## Volume per atom and density of states near the Fermi level across crystals of space group R32, computed values

The table below lists the volume per atom and density of states near the Fermi level of 8 crystals of space group R32, all calculated with revPBE in SIESTA.

| crystal | volume per atom (Å³) | DOS within 0.2 eV of the Fermi level (states/eV per atom) |
|---|---|---|
| FeNiO3 | 9.805 | 0.630 |
| VFeO3 | 10.327 | 0.892 |
| Ta2WN3 | 10.843 | 0.377 |
| TaNb2C3 | 11.729 | 0.840 |
| Zn5Sn | 18.526 | 0.280 |
| Zn5Pb | 19.587 | 0.251 |
| Mg2Zn | 19.806 | 0.315 |
| Zn5Sb | 20.125 | 0.282 |

A lower density of states near the Fermi level is usually found in the crystals with a larger volume per atom, although not in every case. The tendency does not hold for Mg2Zn and Zn5Sn. The volume per atom of Mg2Zn is larger, 19.806 Å³ compared with 18.526 Å³, but its density of states near the Fermi level, 0.315 states/eV per atom, is higher than that of Zn5Sn, 0.280 states/eV per atom. If we split the table into the 4 crystals that contain zinc and the rest, the mean volume per atom comes out at 19.511 Å³ and 10.676 Å³ respectively.